Elemental crystals: density and Fermi velocity

For 8 elemental crystals, density and Fermi velocity were calculated with r2SCAN using GPAW. The results are given below.

```
crystal       density (g/cm³)  mean Fermi velocity (×10⁵ m/s)
Ni (hcp)                  9.2                             2.5
Ba (fcc)                  3.4                             2.2
S (C2/m)                  2.7                             5.0
Cu (bcc)                  9.1                            11.4
Cd (R-3m)                 8.6                            14.7
W (hcp)                  18.7                             5.4
Pd (hcp)                 11.7                             2.5
Pb (diamond)              8.3                             8.8
```

The highest density in the table belongs to W (18.7 g/cm³), the lowest to S (2.7 g/cm³). From these data, no systematic connection between Fermi velocity and density can be stated.